For 16 crystals that contain gold, the transverse speed of sound and longitudinal speed of sound were calculated with MACE-MPA-0 in MACE and are given in the table.

```
crystal,transverse speed of sound (km/s),longitudinal speed of sound (km/s)
Li2NiAuO4 (I-4m2),2.95,5.276
Ni2AgAu (Pmm2),1.92,3.973
Al2AgAu (P-1),1.92,3.939
AuBiP2O7 (C2),1.84,3.841
InAuS2 (R-3m),1.63,3.682
LaCeAu2Bi2Sb2 (Pmm2),1.63,3.066
AuPd2Sn (P4/mmm),1.58,3.645
NiAuBi2 (P-3m1),1.49,3.029
In2Ni3Au (I4mm),1.36,3.428
Au2Se3 (Fdd2),1.15,2.386
FeAu7 (Fm-3m),1.08,2.987
In2Au2SnSb (Amm2),1.00,2.804
In8AuPd (C222),0.92,2.523
AuPdBi8 (C222),0.89,2.437
In3Au (Immm),0.79,2.335
RbAu3Se2 (P-3m1),0.71,1.371
```

The transverse speed of sound and the longitudinal speed of sound tend to rise together across the table. Au2Se3 and In2Au2SnSb are one exception to this tendency: Au2Se3 has the higher transverse speed of sound (1.15 km/s against 1.00 km/s), yet its longitudinal speed of sound is lower (2.386 km/s against 2.804 km/s). Crystals that contain nickel, 4 in number, have a mean transverse speed of sound of 1.93 km/s, while the rest average 1.26 km/s.